This brief collects calculated values of substitution energy and maximum gap near the Fermi level for 13 selenium-doped crystals. All calculations were done with HSE06 in the unnamed code.

| crystal | crystal structure | defect | substitution energy (eV) | max. gap near the Fermi level (eV) |
|---|---|---|---|---|
| Ta2O5 | Cmmm | Se-doped, cell of 42 atoms | 4.823 | 2.48 |
| LiNbO2 | P6_3/mmc | Se-doped, cell of 32 atoms | 5.042 | 2.11 |
| MgMoO4 | C2/m | Se-doped, cell of 48 atoms | 5.011 | 4.19 |
| MgCd5S6 | P3m1 | Se-doped, cell of 36 atoms | 0.093 | 2.28 |
| MgWO4 | P2/c | Se-doped, cell of 24 atoms | 5.175 | 2.96 |
| MgAl2O4 | Cmcm | Se-doped, cell of 70 atoms | 7.990 | 4.91 |
| ZnO | wurtzite | Se-doped, cell of 36 atoms | 5.127 | 1.81 |
| Ca2SiO4 | I4/mmm | Se-doped, cell of 35 atoms | 7.657 | 5.24 |
| ZnS | R3m | Se-doped, cell of 30 atoms | 4.052 | 2.29 |
| LiNbO3 | R3c | Se-doped, cell of 40 atoms | 9.083 | 2.13 |
| Ca2Ga2O5 | Ima2 | Se-doped, cell of 36 atoms | 4.743 | 3.32 |
| LiTaO3 | R3c | Se-doped, cell of 40 atoms | 5.680 | 3.06 |
| CaMoO4 | I4_1/a | Se-doped, cell of 24 atoms | 4.297 | 3.17 |

The largest maximum gap near the Fermi level in the table belongs to Se-doped Ca2SiO4, at 5.24 eV, and the smallest to Se-doped ZnO, at 1.81 eV. No clear trend links the maximum gap near the Fermi level to the substitution energy in the data shown. Compare Se-doped LiNbO2 (maximum gap near the Fermi level 2.11 eV, substitution energy 5.042 eV) with Se-doped LiNbO3 (maximum gap near the Fermi level 2.13 eV, substitution energy 9.083 eV): the first property is nearly equal, the second is not. On average, the maximum gap near the Fermi level is 3.91 eV for the 3 crystals that contain calcium, and 2.82 eV for the rest.